Mean nearest-neighbour distance, effective electron mass and band gap for a set of crystals of space group P2_1/m that contain sulfur

This entry collects calculated values of the mean nearest-neighbour distance, effective electron mass and band gap for 6 crystals of space group P2_1/m that contain sulfur. All calculations were carried out in the unnamed code at the PBEsol level. Calculations with PBEsol typically yield band gaps below the measured ones.

```
crystal  mean nearest-neighbour distance (Å)  electron mass (mₑ)  band gap (eV)
In2TeS                                2.7504                0.24          0.397
Sb4SeS5                               2.5460                0.47          0.986
Bi4SeS5                               2.6879                0.42          1.035
In3BiS6                               2.5525                0.39          1.491
GeSO3                                 1.6486                0.77          3.126
SrSO3                                 1.7530                1.02          4.309
```

Taken as a whole, the data suggest that a larger effective electron mass is usually accompanied by a smaller mean nearest-neighbour distance. An exception is Bi4SeS5 compared with In3BiS6: its effective electron mass is larger, 0.42 mₑ against 0.39 mₑ, yet its mean nearest-neighbour distance, 2.6879 Å, is larger than the 2.5525 Å of In3BiS6. At the upper end of the effective electron mass values stands SrSO3, with 1.02 mₑ. At the lower end stands In2TeS, with 0.24 mₑ.